We used GPAW with PBEsol to calculate the distance to the site's neighbours, change in volume per atom and density of states near the Fermi level of 12 point defects in crystals that contain carbon. The table shows what came out.

| crystal | crystal structure | defect | mean distance to neighbours (Å) | change in volume (%) | DOS within 0.4 eV of the Fermi level (states/eV per atom) |
|---|---|---|---|---|---|
| AlW3C2 | P6_3/mmc | 16.7% Cr | 1.91 | -2.8 | 0.669 |
| NbMoCN | P3m1 | 11.1% Sb | 2.34 | 2.4 | 0.392 |
| Nb2PC | P6_3/mmc | Br-doped, cell of 32 atoms | 2.69 | 1.4 | 0.385 |
| Re2C | P6_3/mmc | Ag-doped, cell of 24 atoms | 2.30 | 0.9 | 0.363 |
| ZrHfSeC | R3m | 14.3% P, −2.4% biaxial strain in the (0001) plane | 2.70 | -0.8 | 0.287 |
| WMo2C3 | P-6m2 | 12.5% Nb | 2.22 | 0.8 | 0.250 |
| HfTaC2 | R-3m | 14.3% Sc | 2.28 | 0.6 | 0.236 |
| Si3GeC2 | P3m1 | Bi-doped, cell of 24 atoms | 2.32 | 2.8 | 0.215 |
| SiGe2C | R3m | 25% S | 2.18 | 9.0 | 0.200 |
| Ge5C3 | Cm | 16.7% As | 2.00 | 8.9 | 0.195 |
| SnC | R-3m | Li-doped, cell of 28 atoms | 2.25 | -0.4 | 0.169 |
| Si2GeC | Pmn2_1 | Al-doped, cell of 32 atoms | 1.96 | -2.1 | 0.141 |

Knowing the distance to the site's neighbours of a crystal in this table does not tell us much about its change in volume per atom. For the 4 crystals in the table that contain germanium, the mean change in volume per atom comes to 4.7 %. For all the others it is 0.3 %. Of all the crystals in the table, SiGe2C with 25% S has the largest change in volume per atom (9.0 %) and AlW3C2 with 16.7% Cr the smallest (-2.8 %).